Calculated maximum shift of a host atom, outward shift of the neighbours and gap between filled and empty levels for point defects in crystals that contain titanium

This table covers 9 point defects in crystals that contain titanium. Listed are maximum shift of a host atom, outward shift of the neighbours and gap between filled and empty levels, calculated at the PBE level with VASP.

```
crystal       crystal structure                                                                      defect  max. shift of a host atom (Å)  mean outward shift of neighbours (Å)  gap between filled and empty levels (eV)
ZrTi2Pb3O9                 P4mm                                  Ti vacancy (site 2 of 2), cell of 29 atoms                            1.3                                   0.6                                       0.4
Ti2SnPb3O9                 Cmm2                                  Pb vacancy (site 1 of 2), cell of 29 atoms                            0.6                                   0.2                                       0.3
BaSr2Ti2SnO9               P3m1                                  Ti vacancy (site 2 of 2), cell of 29 atoms                            0.6                                   0.2                                       0.0
Li4TiO4                    Cmcm                                                Ti vacancy, cell of 35 atoms                            0.4                                   0.3                                       0.3
ZrTiO4                    I-4m2       Zr vacancy, +1.6% biaxial strain in the (001) plane, cell of 29 atoms                            0.4                                   0.2                                       0.1
Cs2TiGe3O9               P6_3/m                                  O vacancy (next to 2 Ge), cell of 29 atoms                            0.3                                  -0.2                                       2.4
SrTiO3                     Amm2                                                Ti vacancy, cell of 29 atoms                            0.3                                   0.1                                       0.0
TiSiO4                     Cmmm  Ti-on-Si antisite, −2% biaxial strain in the (001) plane, cell of 24 atoms                            0.2                                   0.1                                       1.5
Ti2VGeO8                   Cmm2                           Ge-on-Ti antisite (site 2 of 2), cell of 24 atoms                            0.1                                   0.0                                       0.0
```

Gap between filled and empty levels does not follow maximum shift of a host atom in any clear way across this table.